# Calculated band gap and mean nearest-neighbour distance for crystals of space group C2/m that contain oxygen

For 11 crystals of space group C2/m that contain oxygen I computed the band gap and mean nearest-neighbour distance with r2SCAN in GPAW, and the results are collected in the table below. Unlike the other columns, the mean atomic mass is simply worked out from the formula.

```
crystal     band gap (eV)  mean atomic mass (u)  mean nearest-neighbour distance (Å)
Na2CO3               4.84                  17.7                                 1.66
ZrSi3O8              3.66                  25.3                                 1.81
TiSi3O8              2.22                  21.7                                 1.79
HfSi3O8              4.09                  32.6                                 1.81
Al3WMo2O12           0.00                  36.0                                 1.88
CuH4Cl2O2            0.92                  18.9                                 1.36
In3WMo2O12           0.31                  50.7                                 1.97
KCO2                 3.90                  20.8                                 1.63
K2WO4                5.28                  46.6                                 2.03
LaAl2Cu3O6           2.23                  40.0                                 1.91
MgH4Cl2O2            6.14                  14.6                                 1.37
```

Crystals with a larger mean nearest-neighbour distance tend to have a higher mean atomic mass as well, though the trend is not strict. This does not hold for Na2CO3 and CuH4Cl2O2: the mean nearest-neighbour distance of Na2CO3 is larger (1.66 Å compared with 1.36 Å), but its mean atomic mass is lower, 17.7 u against 18.9 u. K2WO4 has the largest mean nearest-neighbour distance in the table at 2.03 Å, while CuH4Cl2O2 has the smallest at 1.36 Å.